Calculations with PBEsol in GPAW gave the ionisation energy and band gap of 7 films with (010) faces. These values are collected in the table. All structures had first been relaxed with r2SCAN.

```
crystal,crystal structure,film,ionisation energy (eV),band gap (eV)
GaIn2SbAs2(010),Cm,6.4 Å,4.75,0.3
Al2GaSb2As(010),Imm2,6.4 Å,4.87,0.2
Al2Ga2AsP3(010),Cm,5.9 Å,5.41,0.4
MgCd2Te2Se(010),Cm,4.5 Å,5.76,2.4
Cd4TeSeS2(010),Cm,6.4 Å,5.78,1.8
TiSiO4(010),Cmmm,12.6 Å,7.61,1.0
TiO2(010),Pbca,13.8 Å,7.76,2.2
```

In most pairs of crystals, the one with the larger band gap also has the higher ionisation energy. Check MgCd2Te2Se(010) and TiSiO4(010) for yourself. MgCd2Te2Se(010) has the larger band gap (2.4 eV, against 1.0 eV for TiSiO4(010)), yet its ionisation energy (5.76 eV) is lower than that of TiSiO4(010) (7.61 eV).